### Crystals that contain tellurium compared by mean nearest-neighbour distance and minimum direct gap

The table lists the mean nearest-neighbour distance and minimum direct gap of 9 crystals that contain tellurium, calculated with LDA in CP2K 2026.2. The mean atomic mass is not a calculated result but follows from the formula.

\begin{tabular}{lrrr}
\hline
crystal & mean nearest-neighbour distance (Å) & minimum direct gap (eV) & mean atomic mass (u) \\
\hline
Mg3Te2Se (Imm2) & 2.64 & 2.0 & 67.8 \\
K2Te (P6\_3/mmc) & 3.41 & 1.5 & 68.6 \\
MgZn2CdTe4 (Cm) & 2.65 & 1.2 & 97.2 \\
Cd3TeS2 (Cmc2\_1) & 2.56 & 0.8 & 88.2 \\
GaInTe3 (Cmc2\_1) & 2.67 & 0.5 & 113.5 \\
Ge4SnTe5 (Cm) & 2.83 & 0.3 & 104.7 \\
SnTe (P6\_3/mmc) & 3.05 & 0.3 & 123.2 \\
Pb5Te3Se2 (C2/m) & 3.04 & 0.3 & 157.7 \\
Bi2Sb2Te3Se3 (Pm) & 2.93 & 0.2 & 128.1 \\
\hline
\end{tabular}

Of all entries, Mg3Te2Se has the largest minimum direct gap, at 2.0 eV, while Bi2Sb2Te3Se3 has the smallest, at 0.2 eV. Broadly, minimum direct gap and mean atomic mass run opposite, so a larger minimum direct gap usually means a lower mean atomic mass. MgZn2CdTe4 goes against this: its minimum direct gap is larger than that of Cd3TeS2 (1.2 eV against 0.8 eV), yet its mean atomic mass is higher (97.2 u against 88.2 u).